The table below lists 10 point defects in crystals that contain calcium. For each crystal it gives the outward shift of the neighbours, maximum shift of a host atom and density of states near the Fermi level. All values were calculated with PBEsol in Quantum ESPRESSO.

```json
[
  {"crystal": "CaCuSb", "crystal structure": "P6_3/mmc", "defect": "Ca vacancy, cell of 23 atoms", "mean outward shift of neighbours (Å)": 0.0, "max. shift of a host atom (Å)": 0.1, "DOS within 0.4 eV of the Fermi level (states/eV per atom)": 0.381},
  {"crystal": "CaCu5", "crystal structure": "P6/mmm", "defect": "Ca vacancy, cell of 35 atoms", "mean outward shift of neighbours (Å)": -0.1, "max. shift of a host atom (Å)": 0.2, "DOS within 0.4 eV of the Fermi level (states/eV per atom)": 0.381},
  {"crystal": "CaSi2", "crystal structure": "R-3m", "defect": "Si vacancy (site 1 of 2), cell of 23 atoms", "mean outward shift of neighbours (Å)": -0.4, "max. shift of a host atom (Å)": 0.5, "DOS within 0.4 eV of the Fermi level (states/eV per atom)": 0.263},
  {"crystal": "CaLi4MgSi2", "crystal structure": "R3m", "defect": "Ca-on-Li antisite (next to 3 Li and 3 Si), cell of 32 atoms", "mean outward shift of neighbours (Å)": 0.2, "max. shift of a host atom (Å)": 0.3, "DOS within 0.4 eV of the Fermi level (states/eV per atom)": 0.197},
  {"crystal": "BaCaAu2Si2", "crystal structure": "Pmm2", "defect": "Ca vacancy, cell of 23 atoms", "mean outward shift of neighbours (Å)": 0.2, "max. shift of a host atom (Å)": 0.5, "DOS within 0.4 eV of the Fermi level (states/eV per atom)": 0.530},
  {"crystal": "CaMgNi4", "crystal structure": "F-43m", "defect": "Ni-on-Mg antisite, cell of 24 atoms", "mean outward shift of neighbours (Å)": 0.0, "max. shift of a host atom (Å)": 0.1, "DOS within 0.4 eV of the Fermi level (states/eV per atom)": 1.103},
  {"crystal": "CaPd2P2", "crystal structure": "I4/mmm", "defect": "P vacancy, cell of 24 atoms", "mean outward shift of neighbours (Å)": 0.1, "max. shift of a host atom (Å)": 0.1, "DOS within 0.4 eV of the Fermi level (states/eV per atom)": 0.413},
  {"crystal": "CaHfZnIr", "crystal structure": "F-43m", "defect": "Ca-on-Zn antisite, cell of 32 atoms", "mean outward shift of neighbours (Å)": 0.1, "max. shift of a host atom (Å)": 0.1, "DOS within 0.4 eV of the Fermi level (states/eV per atom)": 0.580},
  {"crystal": "CaCuO2", "crystal structure": "P4/mmm", "defect": "Cu vacancy, cell of 31 atoms", "mean outward shift of neighbours (Å)": 0.1, "max. shift of a host atom (Å)": 0.1, "DOS within 0.4 eV of the Fermi level (states/eV per atom)": 0.201},
  {"crystal": "Ba3CaRu2O9", "crystal structure": "P-3m1", "defect": "Ru vacancy, cell of 29 atoms", "mean outward shift of neighbours (Å)": 0.2, "max. shift of a host atom (Å)": 0.3, "DOS within 0.4 eV of the Fermi level (states/eV per atom)": 0.629}
]
```

Let us start with the density of states near the Fermi level. The Ni-on-Mg antisite in CaMgNi4 has the highest density of states near the Fermi level in the table, at 1.103 states/eV per atom. The Ca-on-Li antisite in CaLi4MgSi2 has the lowest, at 0.197 states/eV per atom. The density of states near the Fermi level does not rise or fall in any clear way with the maximum shift of a host atom. For these crystals, the two seem unrelated.